### Films with (10-10) faces: work function, density of states near the Fermi level and surface energy

Listed below are 10 films with (10-10) faces together with their work function, density of states near the Fermi level and surface energy, each obtained from a PBEsol calculation in VASP.

| crystal | crystal structure | film | work function (eV) | DOS within 0.2 eV of the Fermi level (states/eV per atom) | surface energy (J/m²) |
|---|---|---|---|---|---|
| Pd2Si(10-10) | P-62m | 11.2 Å | 4.83 | 0.270 | 1.7 |
| CuAuSb2(10-10) | P-3m1 | 14.9 Å | 4.44 | 0.351 | 0.6 |
| LiCdCu2(10-10) | P6_3/mmc | 3.7 Å | 4.41 | 0.287 | 1.3 |
| Al(10-10) | hcp | 7.4 Å | 4.29 | 0.420 | 0.9 |
| LiTlGe(10-10) | P6_3mc | 11.7 Å | 4.13 | 0.236 | 0.5 |
| Hf(10-10) | hcp | 21.9 Å | 3.99 | 1.005 | 2.0 |
| Ti3Be2Ga(10-10) | P-3m1 | 7.3 Å | 3.86 | 1.226 | 2.2 |
| MgAl(10-10) | R-3m | 14.0 Å | 3.78 | 0.446 | 0.9 |
| Mg(10-10) | hcp | 11.0 Å | 3.66 | 0.409 | 0.7 |
| Sr(10-10) | hcp | 14.5 Å | 2.59 | 1.416 | 0.4 |

The density of states near the Fermi level ranges from 0.236 states/eV per atom for LiTlGe(10-10) up to 1.416 states/eV per atom for Sr(10-10). Taken as a whole, the table suggests that a smaller work function usually accompanies a higher density of states near the Fermi level. CuAuSb2(10-10) and LiTlGe(10-10) illustrate an exception: the density of states near the Fermi level of CuAuSb2(10-10) (0.351 states/eV per atom) is higher than that of LiTlGe(10-10) (0.236 states/eV per atom), but the work function of CuAuSb2(10-10) (4.44 eV) is larger than that of LiTlGe(10-10) (4.13 eV).